## Elastic constant C12 and shear modulus in a set of crystals of space group P3m1

Here we have calculated the elastic constant C12 and shear modulus for 9 crystals of space group P3m1, using PET-OMAD-S+D3(BJ) as the method and UPET 0.3.1 as the program, and collected the results in a table.

| crystal | C12 (GPa) | shear modulus (GPa) |
|---|---|---|
| AlGa2P3 | 56 | 44.0 |
| Cd3Te2S | 39 | 14.1 |
| Zn6TeSe3S2 | 53 | 28.2 |
| MgCdPI | 41 | 9.2 |
| AlGa2N3 | 124 | 104.5 |
| AlGa2As3 | 46 | 37.1 |
| In2SbP | 43 | 19.7 |
| W2Mo2TeS7 | 64 | 50.4 |
| AlGa2Sb3 | 36 | 26.8 |

Reading down the column, we find that the elastic constant C12 is highest for AlGa2N3, at 124 GPa, and lowest for AlGa2Sb3, at 36 GPa. There is a clear trend between the shear modulus and the elastic constant C12. On the whole, the crystals with a higher shear modulus also show a higher elastic constant C12. Not every pair follows the trend, however. AlGa2Sb3 has a higher shear modulus than MgCdPI, with 26.8 GPa compared with 9.2 GPa, but its elastic constant C12 of 36 GPa is lower than the 41 GPa of MgCdPI.